### Crystals of three elements: formation energy and maximum atomic spin moment

For 9 crystals of three elements, the formation energy and maximum atomic spin moment were computed at the PBEsol level with GPAW. The table gives the results. The mean atomic mass listed here is derived from the formula rather than calculated.

| crystal | structure | mean atomic mass (u) | formation energy (eV/atom) | max. spin moment of an atom (μB) |
|---|---|---|---|---|
| MnCuF4 | Cmmm | 32.4 | −1.872 | 4.07 |
| Fe2Co3Pt3 | Fmmm | 109.2 | −0.106 | 2.82 |
| Fe3Ni2Pt | C2/m | 80.0 | −0.106 | 2.64 |
| Mn2CoGe | F-43m | 60.4 | −0.177 | 2.56 |
| ZrAlFe4 | Pmma | 56.9 | −0.285 | 1.74 |
| Mn2AsP | Pmn2_1 | 53.9 | −0.496 | 1.56 |
| Ti4Fe3Co | Im-3m | 52.2 | −0.452 | 0.59 |
| MnFeB8 | P2/m | 19.7 | −0.268 | 0.52 |
| TiTa3Co8 | P3m1 | 88.5 | −0.277 | 0.44 |

The maximum atomic spin moment is largest for MnCuF4 at 4.07 μB and smallest for TiTa3Co8 at 0.44 μB. In these data, the maximum atomic spin moment does not follow the mean atomic mass in any clear way.